Table of ionisation energy, minimum direct gap and electron affinity for films with (110) faces

This section collects ionisation energy, minimum direct gap and electron affinity for 8 films with (110) faces. All values are my own LDA results from CP2K. Before these calculations, I relaxed all structures with HSE06.

\begin{tabular}{lrrrrr}
\hline
crystal & crystal structure & film & ionisation energy (eV) & minimum direct gap (eV) & electron affinity (eV) \\
\hline
La2SeNF(110) & C2/m & 15.1 Å & 4.54 & 2.05 & 2.55 \\
SnO2(110) & Pbcn & 3.7 Å & 7.98 & 1.54 & 6.45 \\
HC2N3(110) & Cmc2\_1 & 3.9 Å & 6.73 & 2.76 & 4.07 \\
MgHgTe2(110) & I-42d & 13.7 Å & 5.51 & 1.22 & 4.29 \\
GaAlSb2(110) & I-42d & 17.4 Å & 4.79 & 0.87 & 4.18 \\
Bi2SeO6(110) & Ccce & 10.7 Å & 6.90 & 2.61 & 4.29 \\
GeSn4Te5(110) & I4 & 13.9 Å & 4.78 & 0.90 & 3.91 \\
HgZnTe2(110) & I-42d & 8.9 Å & 5.22 & 1.19 & 4.03 \\
\hline
\end{tabular}

The electron affinity ranges from 2.55 eV for La2SeNF(110) to 6.45 eV for SnO2(110). Crystals with a higher ionisation energy mostly have a larger electron affinity as well. The tendency does not hold for HC2N3(110) and MgHgTe2(110). Although HC2N3(110) has the higher ionisation energy, 6.73 eV compared with 5.51 eV, its electron affinity of 4.07 eV is smaller than the 4.29 eV of MgHgTe2(110).